Below are the minimum direct gap, mean nearest-neighbour distance, ionisation energy and electron affinity of 7 single layers that contain bromine. They come from rev-vdW-DF2 calculations in Quantum ESPRESSO.

| crystal | minimum direct gap (eV) | mean nearest-neighbour distance (Å) | ionisation energy (eV) | electron affinity (eV) |
|---|---|---|---|---|
| GePbPBr | 1.003 | 2.642 | 5.4 | 4.63 |
| Ge2PBr | 1.212 | 2.497 | 5.7 | 4.49 |
| SnPbBr4 | 2.672 | 3.020 | 6.7 | 4.43 |
| InBr3 | 2.830 | 2.713 | 7.4 | 4.62 |
| PbBr2 | 3.124 | 3.058 | 7.2 | 4.41 |
| CdBr2 | 3.169 | 2.801 | 7.4 | 4.20 |
| PbBrF | 3.406 | 2.754 | 7.3 | 4.34 |

The electron affinity is largest for GePbPBr, at 4.63 eV, and smallest for CdBr2, at 4.20 eV. In most cases, a larger electron affinity goes with a smaller minimum direct gap. Compare InBr3 with Ge2PBr. The electron affinity of InBr3 is larger, at 4.62 eV against 4.49 eV. But its minimum direct gap is larger, at 2.830 eV against 1.212 eV.